**Computed lattice parameter c, mean nearest-neighbour distance and density of crystals of space group Pca2_1**

Calculated with PET-OMat-S+D3(BJ) in UPET, the lattice parameter c, mean nearest-neighbour distance and density of 7 crystals of space group Pca2_1 are collected in the table below. The mean atomic mass is not a calculated result but follows from the formula.

\begin{tabular}{lrrrr}
\hline
crystal & c (Å) & mean nearest-neighbour distance (Å) & mean atomic mass (u) & density (g/cm³) \\
\hline
IrSbTe & 6.408 & 2.649 & 147 & 11.15 \\
IrSbSe & 6.194 & 2.553 & 131 & 10.98 \\
HfO2 & 5.054 & 2.063 & 70 & 10.53 \\
IrSbS & 6.038 & 2.443 & 115 & 10.45 \\
CdHgS2 & 6.804 & 2.545 & 94 & 6.12 \\
ZrSe2 & 6.424 & 2.645 & 83 & 6.09 \\
LiSiNO & 4.747 & 1.714 & 16 & 2.78 \\
\hline
\end{tabular}

Lattice parameter c and mean nearest-neighbour distance tend to rise together here: a larger mean nearest-neighbour distance mostly comes with a larger lattice parameter c. One exception is IrSbTe: its mean nearest-neighbour distance is larger than that of CdHgS2 (2.649 Å against 2.545 Å), yet its lattice parameter c is smaller (6.408 Å against 6.804 Å). With 6.804 Å, CdHgS2 has the largest lattice parameter c listed, while LiSiNO has the smallest at 4.747 Å.